The table lists 12 films that contain cadmium with their mean nearest-neighbour distance and surface energy, all calculated with PET-MAD-S 1.6 in UPET.

```
crystal           crystal structure    film  mean nearest-neighbour distance (Å)  surface energy (J/m²)
HfCd(110)                    P4/nmm   6.4 Å                               3.0103                  1.669
CdAuSn2(10-10)                P-3m1  15.6 Å                               2.8185                  0.640
CdPbTeSe(11-20)                 R3m   6.5 Å                               2.7542                  0.246
AlCd(10-10)                    R-3m   5.1 Å                               2.7395                  0.500
Y4CdAs4S(11-20)                 R3m   4.5 Å                               2.7281                  0.224
CdSe(10-10)                wurtzite  11.2 Å                               2.6007                  0.324
Cd2AsCl(11-20)                  R3m   8.8 Å                               2.5598                  0.211
Zn2Cd3TeSe4(010)                 Cm   6.5 Å                               2.5125                  0.392
CdSnAsP(11-20)                  R3m   8.5 Å                               2.5074                  0.586
CdS(10-10)                   P6_3mc   3.6 Å                               2.4465                  0.355
MgCdS2(11-20)                  P3m1   6.2 Å                               2.4189                  0.562
ZnCdHgS3(11-20)                P3m1   6.1 Å                               2.3815                  0.388
```

Sorted by surface energy, the crystals show no clear pattern in their mean nearest-neighbour distances. The surface energy ranges from 0.211 J/m² for Cd2AsCl(11-20) up to 1.669 J/m² for HfCd(110).